Band gap and mean nearest-neighbour distance: results for crystals of space group P-3m1 that contain oxygen

This table holds band gap and mean nearest-neighbour distance for 11 crystals of space group P-3m1 that contain oxygen. The calculations used PBE as implemented in SIESTA.

```
crystal	band gap (eV)	mean nearest-neighbour distance (Å)
Ba2SrTi3O9	1.726	2.16
NaLiFe4O6	0.000	2.11
ReW2O9	0.000	1.89
Ba2SrNb3O9	0.000	2.22
WMo2O9	0.000	1.91
Ba3CaNb2O9	2.692	2.20
K3LiCr2O8	2.883	1.93
Na3Ta2NbO9	1.893	2.15
W2MoO9	0.200	1.92
NaLiSn4O6	0.000	2.28
LuGa2InO6	1.424	2.03
```

The mean nearest-neighbour distance of K3LiCr2O8 is 1.93 Å, close to the 1.92 Å of W2MoO9. Yet the band gap is 2.883 eV for K3LiCr2O8 and 0.200 eV for W2MoO9. We see no clear link between the mean nearest-neighbour distance and the band gap here. The mean band gap is 0.067 eV for the 3 crystals that contain tungsten and 1.327 eV for the rest.